# Computed ionisation energy, electron affinity and band gap for films with (010) faces

For 9 films with (010) faces, the ionisation energy, electron affinity and band gap were calculated with PBE0@PBE. The calculations were performed with GPAW 26.7.0, and the results are collected in the table. All calculations were performed on structures previously relaxed with PBE.

| crystal | crystal structure | film | ionisation energy (eV) | electron affinity (eV) | band gap (eV) |
|---|---|---|---|---|---|
| HfO2(010) | P2_1/c | 10.4 Å | 5.278 | 1.233 | 4.045 |
| Mg2CdO3(010) | Immm | 6.7 Å | 6.629 | 2.680 | 3.948 |
| Na2Bi2TeS3(010) | Cm | 4.2 Å | 5.818 | 2.313 | 3.505 |
| GeSnO4(010) | P2_1/c | 5.0 Å | 9.314 | 5.883 | 3.431 |
| Al2GaInN4(010) | Cm | 6.5 Å | 6.811 | 3.427 | 3.384 |
| Al2GaAsP2(010) | Imm2 | 3.9 Å | 6.410 | 3.089 | 3.321 |
| InAlN2(010) | Pmc2_1 | 11.6 Å | 6.343 | 3.682 | 2.661 |
| AlGa2As3(010) | Imm2 | 18.3 Å | 5.808 | 3.534 | 2.274 |
| AlGa2InP4(010) | Cm | 5.9 Å | 6.233 | 4.337 | 1.896 |

The band gap is largest for HfO2(010) (4.045 eV) and smallest for AlGa2InP4(010) (1.896 eV). In general, a larger electron affinity is accompanied by a smaller band gap. Counter to this tendency, the band gap of GeSnO4(010) (3.431 eV) is larger than that of AlGa2As3(010) (2.274 eV), even though the electron affinity of GeSnO4(010) is larger (5.883 eV vs 3.534 eV). When the crystals are divided according to whether they contain aluminium, the mean band gap is 2.707 eV for the 5 that do and 3.732 eV for those that do not.